## Mean nearest-neighbour distance and density for a set of crystals that contain silver

Here are 8 crystals that contain silver with their mean nearest-neighbour distance and density, all calculated with rMS-RPBEl in VASP.

| crystal | mean nearest-neighbour distance (Å) | density (g/cm³) |
|---|---|---|
| Al2Ag2SeS3 (C2) | 2.369 | 4.1 |
| Al3AgAs2Se2 (P-4m2) | 2.485 | 4.2 |
| AgInTe2 (I-42d) | 2.801 | 5.8 |
| Al4Ni3Ag (P4/mmm) | 2.512 | 6.3 |
| NbCo2Ag (Heusler) | 2.595 | 9.8 |
| CuAg3 (Cu3Au type) | 2.821 | 10.1 |
| Ag3Pd (Cu3Au type) | 2.861 | 10.8 |
| Ag3Pt (Cu3Au type) | 2.857 | 13.1 |

I see a tendency for the density to be higher in crystals whose mean nearest-neighbour distance is larger. Against this tendency, AgInTe2 has a larger mean nearest-neighbour distance than Al4Ni3Ag (2.801 Å against 2.512 Å) and yet a lower density (5.8 g/cm³ against 6.3 g/cm³). Al2Ag2SeS3 has the smallest mean nearest-neighbour distance, 2.369 Å, and Ag3Pd the largest, 2.861 Å.